Crystals that contain germanium: calculated mean nearest-neighbour distance, transverse speed of sound and Young's modulus

The mean nearest-neighbour distance, transverse speed of sound and Young's modulus reported here for 9 crystals that contain germanium are calculated values. I obtained them with PET-OMat-S+D3(BJ), as implemented in UPET, and list them in the table. The mean atomic mass column requires no calculation, as it is determined by the formula of each crystal.

```
crystal,mean nearest-neighbour distance (Å),mean atomic mass (u),transverse speed of sound (km/s),Young's modulus (GPa)
Ge3Sn3N8 (Imm2),2.0016,49.0,4.119,292.1
LiGeBSe4 (I-4),2.1776,58.0,1.930,42.6
Cd2GeSnP4 (Aem2),2.3937,67.5,2.568,80.2
Zr3Ge3N8 (R3),1.8990,43.1,3.111,124.6
SiGe5N8 (I-4),1.8090,35.9,4.471,273.5
Mg2GeSnN4 (Pc),1.9672,37.0,3.794,176.0
MgGeSbAs (I2_12_12_1),2.5524,73.4,2.095,51.2
MgGeAs2 (Pna2_1),2.4723,61.7,2.440,64.8
Ga2CdGeAs4 (I-42m),2.4763,78.0,2.362,77.2
```

On the whole, the Young's modulus rises with the transverse speed of sound: where the transverse speed of sound is higher, the Young's modulus is mostly higher too. I find a departure from this tendency in SiGe5N8 and Ge3Sn3N8. The transverse speed of sound is 4.471 km/s for SiGe5N8 and 4.119 km/s for Ge3Sn3N8, so it is higher for SiGe5N8, yet the Young's modulus of SiGe5N8, 273.5 GPa, is lower than the 292.1 GPa of Ge3Sn3N8. At 4.471 km/s, the transverse speed of sound of SiGe5N8 is the highest in the table. The lowest transverse speed of sound, 1.930 km/s, belongs to LiGeBSe4.